Below are 20 crystals that contain manganese. For each, shear modulus, transverse speed of sound and elastic constant C12 were computed with SevenNet-0 in SevenNet.

| crystal | structure | shear modulus (GPa) | transverse speed of sound (km/s) | C12 (GPa) |
|---|---|---|---|---|
| Mn2Mo | P6_3/mmc | 44 | 2.19 | 189 |
| VMnAlCo | F-43m | 26 | 1.97 | 143 |
| MnCo3 | Cu3Au type | 60 | 2.57 | 88 |
| MnFe2Ni9 | P-3m1 | 58 | 2.59 | 144 |
| MnCd2NiS4 | P3m1 | 13 | 1.73 | 42 |
| MnPd3 | Cu3Au type | 37 | 1.90 | 80 |
| CaMnS2 | R3m | 12 | 2.21 | 35 |
| MnInAsSe | R3m | 16 | 1.81 | 41 |
| Ti2MnSnO6 | R3 | 41 | 2.86 | 119 |
| Mn2CuO3 | I4/mmm | 33 | 2.40 | 116 |
| Mn2CdO4 | I4_1/a | 34 | 2.48 | 91 |
| Mn3CdGe2 | P6/mmm | 41 | 2.40 | 48 |
| MnIr | P4/mmm | 83 | 2.29 | 68 |
| MnCoNi6 | P4/mmm | 65 | 2.71 | 150 |
| TaMnAlRu | F-43m | 57 | 2.31 | 172 |
| MnCo6Pt | P4/mmm | 54 | 2.23 | 156 |
| TaNbMn4 | F-43m | 25 | 1.55 | 180 |
| MnHI | P6_3/mmc | 12 | 1.76 | 21 |
| MnSiO3 | R-3 | 68 | 3.93 | 163 |
| Ti2V2Mn2FeCo | P4mm | 30 | 2.07 | 201 |

CaMnS2 and MnCo6Pt match in transverse speed of sound (2.21 km/s, 2.23 km/s) but not in shear modulus (12 GPa, 54 GPa). Where the transverse speed of sound is higher, the shear modulus is mostly higher too. One exception is Ti2MnSnO6. Its transverse speed of sound is higher than that of MnIr, 2.86 km/s against 2.29 km/s. Yet its shear modulus is lower, 41 GPa against 83 GPa.